**Calculated ionisation energy, electron affinity and surface energy of films with (001) faces that contain oxygen**

This section reports the ionisation energy, electron affinity and surface energy of 11 films with (001) faces that contain oxygen. The values were computed at the PBE level using VASP.

| crystal | crystal structure | film | ionisation energy (eV) | electron affinity (eV) | surface energy (J/m²) |
|---|---|---|---|---|---|
| GeSnO4(001) | P2/c | 10.1 Å | 7.37 | 6.638 | 1.32 |
| GeO2(001) | Pa-3 | 9.5 Å | 7.54 | 5.572 | 0.84 |
| HfTiO4(001) | C2/m | 19.5 Å | 8.40 | 5.383 | 1.13 |
| LiInO2(001) | I4_1/amd | 9.5 Å | 5.22 | 4.166 | 0.72 |
| HfCdO3(001) | C2/m | 7.1 Å | 6.19 | 3.510 | 0.81 |
| GaBiO3(001) | C2/m | 20.7 Å | 5.04 | 3.239 | 0.32 |
| ScAlO3(001) | C2/m | 17.3 Å | 6.41 | 3.017 | 1.51 |
| Mg2ZnO3(001) | Immm | 18.2 Å | 4.39 | 2.931 | 2.02 |
| NaTaO3(001) | Pnma | 5.5 Å | 6.05 | 2.565 | 0.85 |
| ZrTiO4(001) | P2_1 | 15.4 Å | 4.25 | 1.619 | 2.09 |
| Y2HfO5(001) | Cmcm | 16.3 Å | 4.34 | 1.290 | 1.24 |

- A larger electron affinity usually goes together with a higher ionisation energy in this table.
- LiInO2(001) and ScAlO3(001) run against this tendency. LiInO2(001) has the larger electron affinity (4.166 eV against 3.017 eV), yet its ionisation energy is lower (5.22 eV against 6.41 eV).
- The tendency is broken once more by GeSnO4(001) in comparison with HfTiO4(001). Of the two, GeSnO4(001) shows the larger electron affinity, 6.638 eV as opposed to 5.383 eV. Its ionisation energy of 7.37 eV is lower than that of HfTiO4(001), which is 8.40 eV.
- The ionisation energy ranges from 4.25 eV for ZrTiO4(001) to 8.40 eV for HfTiO4(001).